### Comparison of crystals that contain oxygen by band gaps

Listed are 16 crystals that contain oxygen together with their band gaps. The numbers come from calculations with r2SCAN+rVV10, run in the unnamed plane-wave code. The mean atomic mass is not a calculated result. It follows directly from the chemical formula.

```
crystal                    mean atomic mass (u)  band gap (eV)
HgO (P3_221)                                108           1.58
Cs2O (R-3m)                                  94           1.57
Ta2O5 (Cmmm)                                 63           2.69
WO3 (P6/mmm)                                 58           0.98
BaZrO3 (cubic perovskite)                    55           3.74
BiVO4 (I4_1/amd)                             54           2.86
TeO2 (P4_12_12)                              53           3.43
LuAsO4 (I4_1/amd)                            52           4.70
SrSnO3 (Pm-3m)                               51           2.30
SrMoO4 (I4_1/a)                              41           4.14
ZnO (P4_2/mnm)                               41           1.16
CdCO3 (R-3c)                                 34           3.49
K2CO3 (P6_3/mmc)                             23           4.14
SiO2 (Cmc2_1)                                20           6.44
SiO2 (Ima2)                                  20           6.34
SiO2 (P4_32_12)                              20           6.35
```

There is a general tendency for a higher mean atomic mass to go with a smaller band gap. Do not expect it to hold for every pair. A case that breaks the pattern is BaZrO3. Its mean atomic mass of 55 u is higher than the 41 u of ZnO, and yet its band gap, at 3.74 eV, is larger than the 1.16 eV of ZnO.